# Table of crystals that contain silicon with minimum direct gaps

The following table holds minimum direct gaps of 18 crystals that contain silicon, as computed with WC in GPAW. Before these calculations, another method, HSE06, relaxes the crystal structures. Unlike the other columns, the mean atomic mass is read off the formula rather than computed.

| crystal | minimum direct gap (eV) | mean atomic mass (u) |
|---|---|---|
| ZrSiO4 (I4_1/amd) | 4.7 | 30.55 |
| Hf3Si3N8 (C2) | 1.8 | 52.27 |
| Si3Sn3N8 (C2) | 1.5 | 39.46 |
| TiSiO4 (P2_1) | 3.5 | 23.32 |
| Cd2SiSnP4 (I-4) | 1.1 | 61.94 |
| GaSiO3 (P-31m) | 3.7 | 29.16 |
| ZrSiS4 (I4_1/amd) | 1.5 | 41.26 |
| SiN2 (Pa-3) | 5.9 | 18.70 |
| Ca2SiSnP4 (I-4) | 1.8 | 43.86 |
| ZnCdSi2As4 (I-4) | 0.7 | 66.71 |
| SiGeO4 (P2_1) | 3.9 | 27.45 |
| ZrSiSe4 (I4_1/amd) | 0.9 | 72.53 |
| Cu2HgSiS4 (I-42m) | 0.4 | 60.50 |
| AlSiP3 (Pnma) | 1.3 | 29.60 |
| LuSiO (R-3m) | 1.0 | 73.02 |
| Nb2Co2SiGe (P-4m2) | 1.2 | 67.40 |
| Zr2TiSiO8 (Cmm2) | 2.2 | 32.20 |
| SiGeO4 (I-4) | 5.2 | 27.45 |

The minimum direct gap is largest for SiN2 (5.9 eV) and smallest for Cu2HgSiS4 (0.4 eV). The table shows the mean atomic mass mostly running against the minimum direct gap: larger minimum direct gap, lower mean atomic mass. Not every pair follows the pattern. For Hf3Si3N8 and AlSiP3, the minimum direct gaps are 1.8 eV and 1.3 eV, so Hf3Si3N8 has the larger minimum direct gap, yet the mean atomic masses are 52.27 u and 29.60 u, and the mean atomic mass of Hf3Si3N8 is the higher one. One more counterexample comes from ZrSiO4 and TiSiO4. For minimum direct gap, we get 4.7 eV for ZrSiO4 and 3.5 eV for TiSiO4. For mean atomic mass, we get 30.55 u for ZrSiO4 and 23.32 u for TiSiO4. So ZrSiO4 has the larger minimum direct gap but the higher mean atomic mass. We split the table: 7 crystals contain oxygen and average 3.5 eV for the minimum direct gap, the remaining ones 1.6 eV.